## Calculated values of mean nearest-neighbour distance and surface energy, films with (010) faces

Values of mean nearest-neighbour distance and surface energy were calculated for 13 films with (010) faces using EAM in LAMMPS and are tabulated here.

<table>
<tr><th>crystal</th><th>crystal structure</th><th>film</th><th>mean nearest-neighbour distance (Å)</th><th>surface energy (J/m²)</th></tr>
<tr><td>Fe4Ni(010)</td><td>Fmmm</td><td>8.0 Å</td><td>2.441</td><td>1.61</td></tr>
<tr><td>Fe2CoNi(010)</td><td>Cm</td><td>6.3 Å</td><td>2.465</td><td>1.93</td></tr>
<tr><td>CoCu5Pt(010)</td><td>Cm</td><td>6.5 Å</td><td>2.498</td><td>2.12</td></tr>
<tr><td>AgAuPt2(010)</td><td>C2/m</td><td>8.4 Å</td><td>2.664</td><td>1.72</td></tr>
<tr><td>Pt2Mo(010)</td><td>Immm</td><td>7.9 Å</td><td>2.706</td><td>2.18</td></tr>
<tr><td>AgW4(010)</td><td>Fmmm</td><td>4.5 Å</td><td>2.708</td><td>2.12</td></tr>
<tr><td>WMo3(010)</td><td>Immm</td><td>6.7 Å</td><td>2.712</td><td>2.28</td></tr>
<tr><td>AlMo3(010)</td><td>Immm</td><td>8.8 Å</td><td>2.725</td><td>1.67</td></tr>
<tr><td>TaWMo2(010)</td><td>Cmm2</td><td>9.1 Å</td><td>2.730</td><td>2.22</td></tr>
<tr><td>AgW2(010)</td><td>Fmmm</td><td>6.6 Å</td><td>2.732</td><td>1.86</td></tr>
<tr><td>TaWMo(010)</td><td>Fmm2</td><td>11.5 Å</td><td>2.739</td><td>2.25</td></tr>
<tr><td>TiW3(010)</td><td>Cmmm</td><td>9.0 Å</td><td>2.740</td><td>2.23</td></tr>
<tr><td>Al3Ag(010)</td><td>C2/m</td><td>5.9 Å</td><td>2.766</td><td>1.09</td></tr>
</table>

Across the table, Al3Ag(010) is at the top end of the mean nearest-neighbour distance range with 2.766 Å, and Fe4Ni(010) is at the bottom end with 2.441 Å. Knowing the mean nearest-neighbour distance of a crystal here says little about its surface energy. A close match in mean nearest-neighbour distance (2.725 Å for AlMo3(010), 2.730 Å for TaWMo2(010)) does not carry over to surface energy, which is 1.67 J/m² for AlMo3(010) and 2.22 J/m² for TaWMo2(010).